Each row is one of 13 crystals of space group P-62m that contain germanium. The columns give the density and lattice parameter a. These are calculated values (SevenNet-l3i5, SevenNet 0.13.0).

| crystal | density (g/cm³) | a (Å) |
|---|---|---|
| CaAgGe | 5.55 | 7.21 |
| Zr6NiGe2 | 6.95 | 7.60 |
| Nb3Co3SiGe2 | 8.23 | 6.28 |
| Ni6Ge2P | 8.30 | 6.17 |
| MnRhGe | 8.53 | 6.60 |
| FeRhGe | 8.86 | 6.52 |
| NiPdGe | 9.50 | 6.32 |
| CoPdGe | 9.58 | 6.17 |
| Pd6SiGe2 | 9.91 | 6.63 |
| Ta3Co3SiGe2 | 11.80 | 6.23 |
| PdPtGe | 13.12 | 6.59 |
| PdIrGe | 13.32 | 6.45 |
| Pt2Ge | 16.10 | 6.82 |

The lattice parameter a does not tell you much about the density here. We see no clear trend. The lattice parameter a of MnRhGe is 6.60 Å. That of PdPtGe is 6.59 Å, almost the same. Still, their density values differ clearly: 8.53 g/cm³ and 13.12 g/cm³. Split the table into two groups. The 3 crystals that contain cobalt have a mean lattice parameter a of 6.23 Å. The rest have a mean of 6.69 Å.